Minimum direct gap, effective electron mass and effective hole mass of crystals of four elements

The table below gives the minimum direct gap, effective electron mass and effective hole mass of 14 crystals of four elements, calculated with GLLB-SC in GPAW 26.7.0. The structures used here come from an earlier relaxation with r2SCAN. Unlike the other columns, the mean atomic mass is taken from the formula, not calculated.

| crystal | structure | minimum direct gap (eV) | electron mass (mₑ) | mean atomic mass (u) | hole mass (mₑ) |
|---|---|---|---|---|---|
| Y2TaNbO8 | P2 | 6.283 | 5.003 | 48 | 2.01 |
| MgCdHgS3 | P3m1 | 1.819 | 0.168 | 72 | 0.48 |
| SnPbBr2F2 | P4mm | 4.026 | 0.459 | 87 | 1.32 |
| CaZnHgS3 | P3m1 | 1.827 | 0.178 | 67 | 0.58 |
| BePb2SeS2 | P3m1 | 2.298 | 0.663 | 94 | 0.68 |
| ZrBN2Cl | I-4m2 | 4.996 | 1.375 | 33 | 1.39 |
| ZrHfSn2S8 | C2/m | 1.327 | 0.269 | 64 | 0.79 |
| Hf2SiGeO8 | Cmm2 | 5.349 | 0.606 | 49 | 2.11 |
| Ta2SbAsO8 | P1 | 4.156 | 1.768 | 57 | 1.36 |
| MgZnCd4Te6 | Cm | 1.711 | 0.108 | 109 | 0.25 |
| Zn2SiSnO6 | R3 | 4.223 | 0.295 | 37 | 2.66 |
| Ca2ZrSnS6 | P2_1/c | 1.719 | 0.568 | 48 | 0.69 |
| Mg3Hg3SeS5 | P3m1 | 0.896 | 0.145 | 76 | 0.35 |
| ZnSiAsP | Cc | 2.014 | 0.369 | 50 | 0.25 |

The largest minimum direct gap in the table belongs to Y2TaNbO8, at 6.283 eV, and the smallest to Mg3Hg3SeS5, at 0.896 eV. On the whole, the minimum direct gap and the effective electron mass rise together: a larger minimum direct gap mostly goes with a larger effective electron mass. One exception is Hf2SiGeO8. Its minimum direct gap of 5.349 eV is larger than the 4.156 eV of Ta2SbAsO8, but its effective electron mass, 0.606 mₑ, is smaller than that of Ta2SbAsO8, 1.768 mₑ.